The table lists net spin moment per atom, density and lattice parameter a for 20 crystals of space group P3m1 that contain sulfur, calculated with rVV10 in the unnamed plane-wave code. The column of mean atomic mass needs no calculation, since the formula fixes it.

| crystal | net moment per atom (μB) | mean atomic mass (u) | density (g/cm³) | a (Å) |
|---|---|---|---|---|
| Ti3VSe2S6 | 0.071 | 45 | 3.767 | 3.38 |
| VGe2AsS5 | 0.222 | 48 | 3.968 | 3.73 |
| Ti2VSe2S4 | 0.114 | 48 | 3.989 | 3.44 |
| Ti2CrSe2S4 | 0.237 | 48 | 4.022 | 3.47 |
| VGe2SbS5 | 0.222 | 53 | 4.154 | 3.81 |
| Ti3ReTeS7 | 0.021 | 57 | 4.717 | 3.38 |
| V2Sn2TeSeS6 | 0.182 | 62 | 4.482 | 3.61 |
| VGe2BiS5 | 0.222 | 63 | 4.799 | 3.85 |
| VWSeS3 | 0.142 | 68 | 5.984 | 3.25 |
| VMoSe3S | 0.155 | 69 | 5.636 | 3.33 |
| VW3Se2S6 | 0.071 | 79 | 6.897 | 3.25 |
| VRe3Se2S6 | 0.144 | 80 | 7.026 | 3.28 |
| ReSnSeS3 | 0.145 | 80 | 6.021 | 3.63 |
| PtReW2S8 | 0.031 | 84 | 7.353 | 3.27 |
| Re2SeS3 | 0.051 | 91 | 7.999 | 3.25 |
| ReMoSe3S | 0.000 | 92 | 7.528 | 3.30 |
| VWTe2S2 | 0.133 | 92 | 6.889 | 3.41 |
| Re2TeS3 | 0.071 | 99 | 8.182 | 3.31 |
| Re2TeSeS2 | 0.076 | 107 | 8.441 | 3.39 |
| VWTe3S | 0.153 | 108 | 7.408 | 3.51 |

A larger net spin moment per atom mostly goes with a larger lattice parameter a. An exception: VWSeS3 has the larger net spin moment per atom (0.142 μB against 0.021 μB for Ti3ReTeS7) but a smaller lattice parameter a (3.25 Å against 3.38 Å). The 3 crystals that contain germanium have a mean net spin moment per atom of 0.222 μB, the others one of 0.106 μB.